**Calculated minimum direct gaps of crystals of space group P-3m1**

Calculations with LDA in SIESTA gave the minimum direct gaps listed here for 6 crystals of space group P-3m1. The crystal structures were relaxed beforehand with PBE+D3(BJ). Mean atomic masses come from the formulas, not from the calculations.

| crystal | mean atomic mass (u) | minimum direct gap (eV) |
|---|---|---|
| PbBi4Te7 | 161.36 | 0.322 |
| Zr2SeS3 | 59.60 | 0.894 |
| W2Te3Se | 138.24 | 0.592 |
| Hf5Se4S6 | 93.38 | 1.295 |
| HfSb2H2O6 | 47.27 | 2.747 |
| MoSeS | 68.99 | 1.625 |

The minimum direct gap and the mean atomic mass tend to move in opposite directions: a larger minimum direct gap usually goes with a lower mean atomic mass. The tendency does not hold for Hf5Se4S6 and Zr2SeS3. Although the minimum direct gap of Hf5Se4S6, 1.295 eV, is larger than that of Zr2SeS3, 0.894 eV, its mean atomic mass of 93.38 u is higher than the 59.60 u of Zr2SeS3.